We calculated the volume per atom and formation energy of 10 crystals that contain cadmium with SevenNet-l3i5, using SevenNet, and list them in the table. Only the mean atomic mass is not a calculated result. It is obtained from the formula.

```
crystal       structure  volume per atom (Å³)  formation energy (eV/atom)  mean atomic mass (u)
CdSiP2            P-4m2                 21.75                      -0.178                  50.6
Cd2Sb2O7          Fd-3m                 12.94                      -1.352                  52.8
CdSnO3             C2/m                 14.30                      -1.349                  55.8
CdSnO3               Cm                 13.07                      -1.310                  55.8
Cd2ClOF            Cmme                 24.08                      -1.364                  59.1
Ba2Sr3CdO6         Pmm2                 18.43                      -2.329                  62.2
ZnCd2SeS2          P3m1                 25.30                      -0.646                  72.2
Cd6TeSe2S3       P4/mmm                 23.32                      -0.430                  88.0
CdHgS2             P3m1                 26.70                      -0.390                  94.3
Cd4Ni2Te3Se3         Pm                 28.02                      -0.327                  98.9
```

- At 28.02 Å³, the volume per atom of Cd4Ni2Te3Se3 is the largest in the table. At the other end stands Cd2Sb2O7, whose volume per atom of 12.94 Å³ is the smallest.
- The mean atomic mass and the volume per atom largely go together: a higher mean atomic mass usually comes with a larger volume per atom.
- One exception is CdSnO3 (Cm), which has a higher mean atomic mass than CdSiP2 (55.8 u against 50.6 u) but a smaller volume per atom (13.07 Å³ against 21.75 Å³).